What follows is a table of formation energy and net spin moment per atom for 9 crystals of three elements, computed with CP2K at the PBE level. The column with the mean atomic mass is taken from the formula of each crystal rather than from the calculations.

```
crystal   structure  mean atomic mass (u)  formation energy (eV/atom)  net moment per atom (μB)
MnFePd6      P4/mmm                  93.7                      -0.212                      1.11
V4GaS8        F-43m                  40.8                      -0.992                      0.38
Co3Bi2S2       C2/m                  94.1                      -0.198                      0.16
Mn2TeSe       P-4m2                  79.1                      -0.363                      2.49
Ti5TaC4        P3m1                  46.8                      -0.706                      0.07
MgCr4Se8        R3m                  66.5                      -0.625                      0.78
Mg6CuS7        R-3m                  31.0                      -1.190                      0.07
MnMoSi2        P2_1                  51.8                      -0.348                      0.51
MnZn2Te3       Imm2                  94.7                      -0.512                      0.00
```

Looking at the mean atomic mass and the formation energy side by side, the two tend to increase together: a higher mean atomic mass mostly comes with a higher formation energy. One departure from this trend is MnZn2Te3: its mean atomic mass of 94.7 u is higher than that of MnFePd6 (93.7 u), yet its formation energy, -0.512 eV/atom, is lower than the -0.212 eV/atom of MnFePd6. Among the crystals listed, the highest formation energy belongs to Co3Bi2S2 (-0.198 eV/atom) and the lowest formation energy to Mg6CuS7 (-1.190 eV/atom).